## Crystals of space group P2_1/m that contain nitrogen compared by lattice parameter c and volume per atom

For 11 crystals of space group P2_1/m that contain nitrogen we give the lattice parameter c and volume per atom. All values were computed with PET-OMAD-S using UPET.

\begin{tabular}{lrr}
\hline
crystal & c (Å) & volume per atom (Å³) \\
\hline
Si2CN4 & 7.2918 & 9.009 \\
Sc3AlN4 & 10.2383 & 10.449 \\
Hf2TiN3 & 7.6300 & 10.721 \\
Si2GeN4 & 7.7757 & 11.086 \\
Si2SnN4 & 8.1089 & 12.351 \\
ZrSi2N4 & 7.9172 & 12.388 \\
Si2PbN4 & 8.2969 & 12.968 \\
YInN2 & 7.5106 & 13.481 \\
Ge2SnN4 & 8.3489 & 13.736 \\
GeSn2N4 & 8.6066 & 15.159 \\
LaCN2Cl & 7.5670 & 15.983 \\
\hline
\end{tabular}

The extremes of lattice parameter c are Sc3AlN4 with 10.2383 Å and Si2CN4 with 7.2918 Å. No clear link between the lattice parameter c and the volume per atom can be seen here.

A similar lattice parameter c need not mean a similar volume per atom: Hf2TiN3 and LaCN2Cl have lattice parameters c of 7.6300 Å and 7.5670 Å but volumes per atom of 10.721 Å³ and 15.983 Å³. Along Si2GeN4 7.7757 Å, Si2SnN4 8.1089 Å, Si2PbN4 8.2969 Å, where one element moves down its group, the lattice parameter c rises throughout.